Results for crystals of four elements: minimum direct gaps

For 16 crystals of four elements, the minimum direct gaps were calculated with MS2 using GPAW 26.7.0, and the results are given below. Structural relaxation had been done earlier with rev-vdW-DF2, and those structures were used as input. The mean atomic mass required no calculation. It was determined from the formula of each crystal.

\begin{tabular}{lrr}
\hline
crystal & minimum direct gap (eV) & mean atomic mass (u) \\
\hline
GeSnSb4Te8 (P2/m) & 0.1 & 121.37 \\
GeBi2Sb2Te7 (P-3m1) & 0.3 & 135.61 \\
CdGeSb2Te5 (P3m1) & 0.4 & 118.51 \\
Pb4TeSeS2 (Pm) & 0.5 & 137.44 \\
Sn4AsClF4 (Cm) & 0.6 & 66.12 \\
WMo3Te3Se5 (P3m1) & 0.6 & 104.11 \\
WMo3Te7Se (P3m1) & 0.6 & 120.32 \\
AlGe2SbSe5 (P3m1) & 0.6 & 76.54 \\
Mo2TeSe2S (P3m1) & 0.7 & 84.92 \\
ScGe2SbSe5 (P3m1) & 0.7 & 78.54 \\
ZrPtSnSe6 (R3) & 1.1 & 97.65 \\
WMoTe2Se2 (P3m1) & 1.1 & 115.49 \\
MgGeSn2O4 (Cm) & 1.1 & 49.79 \\
ZrPt2SnS8 (P2) & 1.5 & 71.38 \\
AlB3PN3 (Imm2) & 2.5 & 16.55 \\
MgSi2GeO6 (R3) & 3.7 & 24.91 \\
\hline
\end{tabular}

At 3.7 eV, MgSi2GeO6 showed the largest minimum direct gap of the table. GeSnSb4Te8 showed the smallest minimum direct gap, at 0.1 eV. Minimum direct gap and mean atomic mass tended to move in opposite directions: where the minimum direct gap was larger, the mean atomic mass was mostly lower. Against this tendency, the mean atomic mass of WMoTe2Se2 (115.49 u) was higher than that of Sn4AsClF4 (66.12 u), even though its minimum direct gap was larger (1.1 eV against 0.6 eV). Averaged over the 8 crystals that contain tellurium, the minimum direct gap was 0.5 eV. For the remaining crystals the mean was 1.5 eV.